The table below lists the change in volume per atom and distance to the site's neighbours of 8 niobium-doped crystals, all calculated with SevenNet-0 in SevenNet.

```
crystal  crystal structure                      defect  change in volume (%)  mean distance to neighbours (Å)
ZnO               wurtzite  Nb-doped, cell of 36 atoms                  2.19                            2.093
HfTiO4            P2_12_12  Nb-doped, cell of 24 atoms                  1.92                            2.048
AlRu             CsCl type  Nb-doped, cell of 32 atoms                  1.23                            2.616
WMoO6                 P4mm  Nb-doped, cell of 32 atoms                  0.87                            1.952
SrTa2O6             P4/mmm  Nb-doped, cell of 36 atoms                  0.24                            2.016
TiAl                P4/mmm  Nb-doped, cell of 32 atoms                  0.17                            2.858
ScTaO4                P2/c  Nb-doped, cell of 24 atoms                  0.17                            2.037
ZrTiF6               Fm-3m  Nb-doped, cell of 32 atoms                 -1.03                            2.097
```

Nb-doped WMoO6 has the smallest distance to the site's neighbours in the set, 1.952 Å, while that of Nb-doped TiAl is the largest, at 2.858 Å. Knowing the distance to the site's neighbours of a crystal here says little about its change in volume per atom. The distance to the site's neighbours of Nb-doped HfTiO4 is 2.048 Å, almost that of Nb-doped SrTa2O6, 2.016 Å. Their changes in volume per atom, 1.92 % and 0.24 %, are clearly apart. A mean distance to the site's neighbours of 2.029 Å for the 5 crystals that contain oxygen stands against 2.524 Å for all the others.